## Crystals of three elements: mean nearest-neighbour distance and density of states near the Fermi level

This section collects mean nearest-neighbour distance and density of states near the Fermi level for 12 crystals of three elements. The values are results of r2SCAN+D3(BJ) calculations carried out with the unnamed code.

| crystal | mean nearest-neighbour distance (Å) | DOS within 0.2 eV of the Fermi level (states/eV per atom) |
|---|---|---|
| ZnSnO2 (C2/m) | 2.09 | 0.115 |
| HfTi2Se6 (P-31m) | 2.57 | 0.127 |
| NaWO3 (cubic perovskite) | 2.09 | 0.195 |
| RbWO3 (cubic perovskite) | 2.14 | 0.206 |
| Zr2SiGe (Pmn2_1) | 2.63 | 0.225 |
| Ga2TeSe2 (R-3m) | 2.59 | 0.256 |
| Zr2TiTe6 (C2/m) | 2.83 | 0.287 |
| NbWS4 (P-6m2) | 2.44 | 0.444 |
| NbMoS4 (Cm) | 2.42 | 0.461 |
| Nb3SeS5 (R3) | 2.48 | 0.603 |
| NbReS4 (P-6m2) | 2.42 | 0.671 |
| ReSeS (P-6m2) | 2.45 | 0.952 |

The density of states near the Fermi level ranges from 0.115 states/eV per atom for ZnSnO2 to 0.952 states/eV per atom for ReSeS. The mean nearest-neighbour distance does not follow the density of states near the Fermi level in any evident way for this set of crystals.